# Crystals of two elements, calculated volume per atom and density

For 8 crystals of two elements, the volume per atom and density given below were calculated with PBEsol+D3(BJ), using VASP. The mean atomic mass is determined by the formula and requires no calculation.

```
crystal   structure  volume per atom (Å³)  density (g/cm³)  mean atomic mass (u)
NaI       rock salt                  30.6             4.06                    75
YSb       rock salt                  27.5             6.35                   105
PbSe      CsCl type                  24.3             9.77                   143
YSe       rock salt                  22.3             6.26                    84
TaS2      CdI2 type                  17.4             7.80                    82
WS2           P-6m2                  13.6            10.08                    83
CdCu3    Cu3Au type                  12.7             9.93                    76
TaN           P-62m                  11.0            14.69                    97
```

Of the crystals listed, NaI has the largest volume per atom (30.6 Å³) and TaN the smallest (11.0 Å³). The table shows a tendency for the volume per atom and the density to vary in opposite directions. YSb departs from this tendency: its volume per atom is larger than that of YSe (27.5 Å³ against 22.3 Å³), yet its density is higher (6.35 g/cm³ against 6.26 g/cm³).